Using VASP, MS2 calculations were carried out for 9 crystals that contain selenium. The table holds their calculated band gap, mean nearest-neighbour distance and density.

| crystal | band gap (eV) | mean nearest-neighbour distance (Å) | density (g/cm³) |
|---|---|---|---|
| Mg3CdTe2Se2 (Pmmm) | 0.413 | 2.8455 | 5.2 |
| Mg3HgTe2Se2 (Pmmm) | 0.000 | 2.8214 | 5.9 |
| K3NaSe2O6 (P-3) | 4.690 | 2.0420 | 3.1 |
| Mg5PbSe3S3 (Cm) | 2.415 | 2.4996 | 3.5 |
| Cr3Se4 (C2/m) | 0.000 | 2.5324 | 5.7 |
| Zn2SeS (P6_3mc) | 1.884 | 2.3627 | 4.8 |
| NbSe (Pm-3m) | 0.000 | 2.5139 | 6.7 |
| BiSeI (Pnma) | 1.764 | 2.8921 | 6.8 |
| BaTiSe3 (P3m1) | 0.810 | 2.7159 | 5.2 |

The highest density in the table belonged to BiSeI (6.8 g/cm³), the lowest to K3NaSe2O6 (3.1 g/cm³). Where the band gap was larger, the density was usually lower. An exception appeared between BiSeI and Cr3Se4. The band gap was 1.764 eV for BiSeI and 0.000 eV for Cr3Se4, but the density was 6.8 g/cm³ and 5.7 g/cm³, so the density of BiSeI was higher.